This table holds calculated outward shift of the neighbours, maximum shift of a host atom and defect formation energy for 8 point defects in crystals that contain phosphorus. The method was PET-OMat-S, and the program UPET.

```
crystal,crystal structure,defect,mean outward shift of neighbours (Å),max. shift of a host atom (Å),defect formation energy (eV)
In6AsP5,C222,"P vacancy (site 3 of 3), cell of 23 atoms",-0.1,0.389,2.1
GaInAsP,R3m,"In-on-As antisite, −0.75% biaxial strain in the (0001) plane, cell of 28 atoms",0.1,0.140,2.2
Ga6Sb2As3P,Cm,"Ga vacancy (next to 1 As, 2 P and 1 Sb), cell of 23 atoms",-0.2,0.549,2.7
Al3GaAs2P2,Pmm2,"P-on-Al antisite (site 2 of 3), cell of 32 atoms",0.0,0.048,2.7
AlInAsP,R3m,"Al-on-As antisite (next to 3 Al and 1 In), cell of 32 atoms",0.1,0.096,2.9
Al3GaP4,Cm,"Ga-on-P antisite (site 2 of 4), cell of 32 atoms",0.1,0.157,3.3
AlGa2As2P,I-4m2,"Al vacancy, +2% biaxial strain in the (001) plane, cell of 29 atoms",-0.2,0.187,3.8
Al5GaP6,P3m1,"Al vacancy (site 3 of 5), cell of 35 atoms",-0.1,0.143,4.9
```

The defect formation energy does not follow the outward shift of the neighbours in any evident way here. Of all entries, the Al vacancy in Al5GaP6 has the highest defect formation energy (4.9 eV) and the P vacancy in In6AsP5 the lowest (2.1 eV). Defect energies are for neutral defects, with atoms exchanged against the pure elements.